Point defects in crystals that contain yttrium: maximum shift of a host atom, defect formation energy and outward shift of the neighbours

We report maximum shift of a host atom, defect formation energy and outward shift of the neighbours of 18 point defects in crystals that contain yttrium, all computed with MACE-MPA-0+D3(BJ) using MACE 0.3.16.

| crystal | crystal structure | defect | max. shift of a host atom (Å) | defect formation energy (eV) | mean outward shift of neighbours (Å) |
|---|---|---|---|---|---|
| Y2GaInN4 | R-3m | In-on-Ga antisite, cell of 32 atoms | 0.07 | 0.378 | 0.1 |
| YSc2AlO6 | Cm | Y-on-Sc antisite (site 1 of 2), cell of 30 atoms | 0.28 | 0.536 | 0.1 |
| YPtBi | half-Heusler | Pt-on-Bi antisite, cell of 24 atoms | 0.14 | 1.737 | 0.0 |
| YSc2InN4 | P4mm | N vacancy (next to 1 In, 1 Sc and 4 Y), cell of 31 atoms | 0.15 | 2.807 | 0.0 |
| YScAlN3 | P3m1 | N vacancy (next to 3 Sc and 3 Y), cell of 23 atoms | 0.07 | 3.824 | 0.0 |
| YGaN2 | P-4m2 | Ga vacancy, cell of 31 atoms | 0.49 | 4.292 | 0.2 |
| YNbO4 | P2_1 | O vacancy (site 4 of 4), cell of 23 atoms | 0.21 | 5.235 | 0.1 |
| YTaO4 | P2/c | O vacancy (4-fold site), cell of 23 atoms | 0.10 | 6.412 | 0.0 |
| YScSi2O7 | C2 | O vacancy (site 1 of 4), cell of 32 atoms | 0.42 | 6.480 | -0.1 |
| YScAlInN4 | P2/m | Sc vacancy, cell of 31 atoms | 0.12 | 6.569 | 0.1 |
| Y2Sc2AlN5 | R3m | Y vacancy (site 2 of 2), cell of 29 atoms | 0.15 | 7.033 | 0.1 |
| Y2InN3 | Immm | Y vacancy, cell of 29 atoms | 0.19 | 7.165 | 0.2 |
| YInO3 | R32 | In vacancy, cell of 29 atoms | 0.35 | 8.111 | 0.3 |
| Y2Sc3AlN6 | C2/m | Sc vacancy (site 2 of 2), cell of 35 atoms | 0.22 | 8.138 | 0.1 |
| YAl3O6 | R3 | Al vacancy (site 2 of 3), cell of 39 atoms | 0.32 | 10.659 | 0.2 |
| LaYAl2O6 | R32 | Al vacancy, cell of 39 atoms | 0.51 | 11.748 | 0.1 |
| Y2TaNbO8 | C2 | Y vacancy (site 1 of 2), cell of 23 atoms | 0.79 | 13.152 | 0.2 |
| YScNb2O8 | P2 | Nb vacancy (4-fold site), cell of 23 atoms | 0.67 | 16.334 | 0.4 |

Extremes of defect formation energy: the Nb vacancy in YScNb2O8 at 16.334 eV and the In-on-Ga antisite in Y2GaInN4 at 0.378 eV. Crystals with a higher defect formation energy mostly have a larger maximum shift of a host atom as well. The trend does not hold for the Sc vacancy in YScAlInN4 and the Y-on-Sc antisite in YSc2AlO6: with a higher defect formation energy (6.569 eV against 0.536 eV), the Sc vacancy in YScAlInN4 has a smaller maximum shift of a host atom (0.12 Å against 0.28 Å). Likewise, the higher defect formation energy of the Y vacancy in Y2InN3 relative to the Ga vacancy in YGaN2 (7.165 eV vs. 4.292 eV) coincides with a smaller maximum shift of a host atom (0.19 Å vs. 0.49 Å). A mean defect formation energy of 11.574 eV holds for the 3 crystals that contain niobium, compared with 5.726 eV for the others. Defect energies are for neutral defects, with atoms exchanged with the pure elements.